# Computed values of minimum direct gaps for crystals that contain germanium

I used FLEUR with PBEsol to calculate the minimum direct gaps for 10 crystals that contain germanium. The table gives the values I obtained. The atomic positions and cell shapes come from a relaxation that I had done before with rev-vdW-DF2. The mean atomic mass follows from the formula of each crystal and was not obtained from the calculations.

| crystal | mean atomic mass (u) | minimum direct gap (eV) |
|---|---|---|
| Ge2Sb2Te5 (P-3m1) | 114.09 | 0.3 |
| Ge4Se3S (Pm) | 69.94 | 0.9 |
| Sc2GeSb2Te7 (P-3m1) | 108.27 | 0.5 |
| Ge8Te2Se3S3 (Pm) | 73.08 | 0.3 |
| MgGe2SnO4 (I4mm) | 44.03 | 1.5 |
| MgGeO2 (P4/nmm) | 32.23 | 0.9 |
| Sc2Ge2Se5 (P-3m1) | 70.00 | 0.7 |
| GeBi2Te4 (R-3m) | 143.00 | 0.5 |
| Ge2SeS (Pmn2_1) | 64.07 | 1.0 |
| Sc2GeSb2S7 (P-3m1) | 52.54 | 0.7 |

The mean minimum direct gap is 0.4 eV among the 4 crystals that contain tellurium and 0.9 eV among those that do not. When I compared the mean atomic mass with the minimum direct gap, a higher mean atomic mass was most of the time linked to a smaller minimum direct gap. For Ge4Se3S and Sc2GeSb2S7, the relation is reversed. The mean atomic mass of Ge4Se3S is higher (69.94 u against 52.54 u), but its minimum direct gap is larger (0.9 eV against 0.7 eV). Whether all of these crystals can be made is not something calculations of this kind can show, and some are known only on paper.